**Crystals that contain zinc: Poisson's ratio, formation energy, Debye temperature and shear modulus**

MACE 0.3.16 was used to calculate the Poisson's ratio, formation energy, Debye temperature and shear modulus of 12 crystals that contain zinc with MACE-MPA-0, and the results were entered in the table.

| crystal | structure | Poisson's ratio | formation energy (eV/atom) | elastic Debye temperature (K) | shear modulus (GPa) |
|---|---|---|---|---|---|
| Li2ZnSi2O6 | P2 | 0.3164 | -2.52 | 538.4 | 38.8 |
| Mg2Zn3O5 | Cm | 0.3410 | -2.04 | 459.0 | 44.7 |
| Zn2SO | P4/mmm | 0.2793 | -0.78 | 417.3 | 49.8 |
| MgZn5O6 | P3m1 | 0.3560 | -1.77 | 415.9 | 41.2 |
| MgZn2CuO4 | Cm | 0.3744 | -1.59 | 381.6 | 32.9 |
| Mg5ZnSe6 | Cmmm | 0.2340 | -1.11 | 365.0 | 40.8 |
| ZnNi2Pt3 | C2/m | 0.3371 | -0.24 | 304.4 | 73.6 |
| Cu2ZnSnS4 | I-42m | 0.3297 | -0.46 | 292.0 | 25.5 |
| ScZnTl | P6_3/mmc | 0.2599 | -0.22 | 272.5 | 43.0 |
| Zn4TeSeO2 | P-42m | 0.3652 | -0.88 | 251.2 | 22.1 |
| Zn4Cd2TeSe2S3 | Cm | 0.3249 | -0.63 | 230.6 | 19.7 |
| MgZnCd2Te3Se | P1 | 0.3300 | -0.64 | 180.7 | 14.8 |

Crystals with a higher formation energy tended to have a lower Debye temperature. Not every crystal followed this tendency. ZnNi2Pt3, with a formation energy of -0.24 eV/atom, had a higher formation energy than Zn4TeSeO2 (-0.88 eV/atom), yet its Debye temperature of 304.4 K was higher than the 251.2 K of Zn4TeSeO2. The highest formation energy was calculated for ScZnTl, at -0.22 eV/atom, and the lowest formation energy for Li2ZnSi2O6, at -2.52 eV/atom. Divided into the 6 crystals that contain oxygen and the remaining ones, the table gave mean values of formation energy of -1.60 eV/atom and -0.55 eV/atom.

Whether every one of these crystals can be made was not shown by these calculations. Some of them exist only on paper.